Calculated ionisation energy, band gap and electron affinity of films with (100) faces that contain oxygen

Using GPAW at the HSE06@PBE level, we obtained the ionisation energy, band gap and electron affinity of 7 films with (100) faces that contain oxygen, as listed below. Prior to these calculations, all structures were relaxed with LDA.

| crystal | crystal structure | film | ionisation energy (eV) | band gap (eV) | electron affinity (eV) |
|---|---|---|---|---|---|
| Zr2TeSO2(100) | P2_1 | 11.6 Å | 5.75 | 2.082 | 3.670 |
| Li3AlGa2O6(100) | C2/m | 8.6 Å | 6.50 | 3.865 | 2.636 |
| SiGeN2O(100) | P2_1 | 4.8 Å | 7.82 | 4.356 | 3.465 |
| ZrO2(100) | Pca2_1 | 10.4 Å | 8.55 | 5.461 | 3.092 |
| HfSnO4(100) | Cmmm | 6.7 Å | 8.90 | 3.510 | 5.392 |
| SnSiO4(100) | P-42_1m | 4.4 Å | 9.30 | 4.610 | 4.690 |
| GeO2(100) | rutile | 6.6 Å | 9.82 | 4.166 | 5.654 |

The electron affinity ranges from 2.636 eV for Li3AlGa2O6(100) to 5.654 eV for GeO2(100). A higher ionisation energy is, for most entries, accompanied by a larger electron affinity. For ZrO2(100) and Zr2TeSO2(100), the trend does not hold: the ionisation energy is 8.55 eV for ZrO2(100) and 5.75 eV for Zr2TeSO2(100), whereas the electron affinity is 3.092 eV and 3.670 eV, respectively, so the electron affinity of ZrO2(100) is smaller.